### A computational survey of mean nearest-neighbour distance, shear modulus, density and longitudinal speed of sound in crystals that contain lithium

Here I report calculated mean nearest-neighbour distance, shear modulus, density and longitudinal speed of sound for 14 crystals that contain lithium. All values come from PET-OMAD-S calculations carried out in UPET.

```
crystal,structure,mean nearest-neighbour distance (Å),shear modulus (GPa),density (g/cm³),longitudinal speed of sound (km/s)
LiIn3,Cu3Au type,3.163,14.2,6.520,3.0
Li4Mg4BiAs3,P-43m,2.709,29.5,3.702,4.7
Li9Ge4,P6_3/mmc,2.570,24.6,2.962,4.8
Li3SbO4,Pmn2_1,1.919,30.8,3.757,5.2
Li7Ge2,Cmmm,2.579,24.4,2.425,5.1
LiNbO3,R3c,1.916,68.2,4.669,6.6
Li2Se,antifluorite,2.575,23.9,2.932,4.7
LiZnSb,half-Heusler,2.726,25.2,5.167,4.1
Li2MoO4,spinel,1.875,44.2,3.906,6.0
Li2TiMoO6,R3,1.857,55.2,4.235,6.6
LiNbO3,Cmcm,1.896,25.7,3.558,5.5
NaLiN2O6,R-3,1.459,18.0,2.352,5.0
Li2NbVO6,R-3,1.902,97.2,4.296,8.0
Li2HgSiSe4,Aem2,2.378,12.7,4.852,3.2
```

Crystals with a higher longitudinal speed of sound tend to have a higher shear modulus as well. Compare NaLiN2O6 and LiZnSb. The longitudinal speed of sound of NaLiN2O6 is higher (5.0 km/s against 4.1 km/s), but its shear modulus is lower (18.0 GPa against 25.2 GPa), contrary to the tendency. Averaged over the 3 crystals that contain niobium, the shear modulus is 63.7 GPa. The remaining crystals average 27.5 GPa.